**Substitution energy, distance to the site's neighbours and maximum atomic spin moment for a set of indium-doped crystals**

This section reports substitution energy, distance to the site's neighbours and maximum atomic spin moment of 8 indium-doped crystals, computed with PBEsol in VASP 6.6.1.

\begin{tabular}{lrrrrr}
\hline
crystal & crystal structure & defect & substitution energy (eV) & mean distance to neighbours (Å) & max. spin moment of an atom (μB) \\
\hline
Si3Sn3N8 & P-6 & In-doped, cell of 28 atoms & 4.6 & 2.084 & 0.144 \\
Mg2GeSnO6 & R3 & In-doped, cell of 40 atoms & 3.0 & 2.166 & 0.084 \\
Sr2HfSnO6 & I4/m & In-doped, cell of 40 atoms & 2.7 & 2.124 & 0.089 \\
Si3Ge3N8 & R3 & In-doped, cell of 28 atoms & 2.7 & 2.090 & 0.123 \\
Hf3Si3N8 & C2 & In-doped, cell of 28 atoms & 2.3 & 2.206 & 0.146 \\
ZnCdSn2O6 & R3 & In-doped, cell of 40 atoms & 2.2 & 2.180 & 0.072 \\
FeCo & CsCl type & In-doped, cell of 32 atoms & 0.6 & 2.553 & 2.686 \\
TiNiO3 & R-3 & In-doped, cell of 40 atoms & -1.2 & 2.170 & 1.440 \\
\hline
\end{tabular}

A higher substitution energy mostly goes with a smaller distance to the site's neighbours in this set. In-doped Hf3Si3N8 and In-doped TiNiO3 do not follow this tendency. In-doped Hf3Si3N8 has the higher substitution energy (2.3 eV against -1.2 eV), but its distance to the site's neighbours (2.206 Å) is larger than that of In-doped TiNiO3 (2.170 Å). A mean substitution energy of 3.1 eV is found for the 4 crystals that contain tin, and one of 1.1 eV for the rest. In-doped Si3Sn3N8 has the highest substitution energy in this set (4.6 eV). The lowest value is that of In-doped TiNiO3 (-1.2 eV).